**On the substitution energy, change in volume per atom and distance to the site's neighbours of point defects in crystals that contain zinc**

For 6 point defects in crystals that contain zinc, the substitution energy, change in volume per atom and distance to the site's neighbours were calculated with PET-OMat-S in UPET 0.3.1, and the results are collected in the following table.

| crystal | crystal structure | defect | substitution energy (eV) | change in volume (%) | mean distance to neighbours (Å) |
|---|---|---|---|---|---|
| ZnSnO3 | R-3 | Al-doped, cell of 40 atoms | -2.1 | -1.8 | 1.96 |
| Zn6TeS5 | P3m1 | Cu-doped, cell of 36 atoms | 1.1 | -1.0 | 2.34 |
| MgZnCdO3 | P3m1 | Cu-doped, −1% biaxial strain in the (0001) plane, cell of 24 atoms | 4.7 | 0.2 | 2.15 |
| ZnAl6 | R-3m | Ga-doped, cell of 28 atoms | 0.1 | 0.3 | 2.85 |
| Zn3Cd3Se2S4 | P3m1 | P-doped, cell of 36 atoms | 2.0 | 0.4 | 2.43 |
| Zn2NiPd | Pmmm | Cd-doped, cell of 32 atoms | 1.5 | 1.5 | 2.77 |

The distance to the site's neighbours and the change in volume per atom are broadly related in the same sense, a larger distance to the site's neighbours usually going with a larger change in volume per atom. An exception is provided by Cu-doped Zn6TeS5 and Cu-doped MgZnCdO3. The distance to the site's neighbours is larger for Cu-doped Zn6TeS5, at 2.34 Å compared with 2.15 Å, yet the change in volume per atom of Cu-doped Zn6TeS5 is smaller, at -1.0 % compared with 0.2 %. At one end of the range lies Cd-doped Zn2NiPd, with a change in volume per atom of 1.5 %, and at the other end lies Al-doped ZnSnO3, with a change in volume per atom of -1.8 %.